Table of work function, mean nearest-neighbour distance and surface energy for films with (010) faces

This table collects calculated work function, mean nearest-neighbour distance and surface energy for 8 films with (010) faces. The method throughout is PBEsol, and the program is the unnamed code.

| crystal | crystal structure | film | work function (eV) | mean nearest-neighbour distance (Å) | surface energy (J/m²) |
|---|---|---|---|---|---|
| AlSb(010) | Cm | 4.8 Å | 3.9 | 2.67 | 0.52 |
| NiCuAgSn(010) | P2_1/m | 6.5 Å | 4.6 | 2.59 | 1.14 |
| NiPdGe2(010) | P2_1/m | 5.3 Å | 4.5 | 2.34 | 1.44 |
| TiAl4Co(010) | Amm2 | 7.8 Å | 4.3 | 2.50 | 1.70 |
| WMoSi2Ge2(010) | Amm2 | 6.9 Å | 4.4 | 2.54 | 2.19 |
| Hf2NbVN4(010) | Cm | 7.8 Å | 3.7 | 2.05 | 2.76 |
| UReB4(010) | Cmmm | 9.3 Å | 3.2 | 1.98 | 3.04 |
| CoIr2Ru(010) | Cm | 4.0 Å | 4.9 | 2.43 | 3.33 |

Broadly, the surface energy moves against the mean nearest-neighbour distance: a larger mean nearest-neighbour distance mostly goes with a lower surface energy. Compare WMoSi2Ge2(010) with NiPdGe2(010): the mean nearest-neighbour distance of WMoSi2Ge2(010) is larger (2.54 Å against 2.34 Å), while its surface energy is higher (2.19 J/m² against 1.44 J/m²). This runs against the tendency. Among these crystals the mean nearest-neighbour distance is largest for AlSb(010) and smallest for UReB4(010), with values of 2.67 Å and 1.98 Å.